## Table of maximum zone-centre phonon frequency without LO shift, volume per atom and elastic constant C13 for crystals that contain boron

The table below gives maximum zone-centre phonon frequency without LO shift, volume per atom and elastic constant C13 for 16 crystals that contain boron, all calculated with PET-OMAD-S using UPET. Whether these crystals can all be made is outside what the calculations show, and a few of them exist only on paper.

| crystal | max. phonon at Γ, no LO shift (cm⁻¹) | volume per atom (Å³) | C13 (GPa) |
|---|---|---|---|
| Ge2B13 (R-3m) | 956 | 9.33 | 12 |
| In2BSb2P (I-4m2) | 481 | 25.39 | 50 |
| HfB2 (P6/mmm) | 764 | 9.76 | 127 |
| NbVBC (R3m) | 699 | 10.35 | 167 |
| BPO4 (I-4) | 1090 | 10.71 | 42 |
| Mn2B (I4/mcm) | 620 | 8.50 | 208 |
| AlB5Sb6 (P3m1) | 593 | 19.36 | 48 |
| InB3P4 (P-4m2) | 747 | 14.26 | 90 |
| AlB2SbP2 (P3m1) | 706 | 16.51 | 55 |
| AuBS2 (I-42d) | 619 | 15.62 | 88 |
| B4AsPN2 (P-42m) | 968 | 9.06 | 131 |
| B3P2N (P3m1) | 978 | 9.69 | 63 |
| InB2Sb3 (P3m1) | 609 | 22.24 | 41 |
| V2B (CdI2 type) | 651 | 11.09 | 114 |
| Al3Ga2BSb6 (P3m1) | 517 | 26.97 | 27 |
| AlBPN (R3m) | 835 | 11.41 | 65 |

As a rule, the larger the volume per atom, the lower the maximum zone-centre phonon frequency without LO shift, although the trend is not strict. One exception is BPO4: its volume per atom is larger than that of Mn2B (10.71 Å³ against 8.50 Å³), yet its maximum zone-centre phonon frequency without LO shift is higher (1090 cm⁻¹ against 620 cm⁻¹). A further case is AlBPN compared with NbVBC. Its volume per atom is larger (11.41 Å³ versus 10.35 Å³), and still the maximum zone-centre phonon frequency without LO shift comes out higher for AlBPN, at 835 cm⁻¹ against 699 cm⁻¹ for NbVBC.